This table holds density and lattice parameter a for 12 crystals of space group P3m1 that contain iodine. The calculations used PBE+D3(BJ) as implemented in GPAW. The column with mean atomic mass needs no calculation. The formula fixes it.

```
crystal  density (g/cm³)  a (Å)  mean atomic mass (u)
ZnHgBiI              7.1  4.626                150.46
CaPb2I6              5.5  4.510                135.10
ZnHgSbI              6.4  4.482                128.66
CdI2                 5.7  4.241                122.07
ZnHgAsI              6.6  4.227                116.95
CuAuIBr              7.5  4.088                116.83
NbSbI                7.4  3.629                113.86
HfPI                 7.1  3.810                112.12
ZnHgPI               6.4  4.089                105.96
In2PI                5.7  4.083                 96.88
CuI                  6.1  4.091                 95.22
ZnCdAsI              5.4  4.218                 94.90
```

Where the mean atomic mass is higher, the lattice parameter a is usually larger too. Not all crystals follow this. NbSbI has a higher mean atomic mass than ZnCdAsI, 113.86 u against 94.90 u. Its lattice parameter a, 3.629 Å, is still smaller than the 4.218 Å of ZnCdAsI.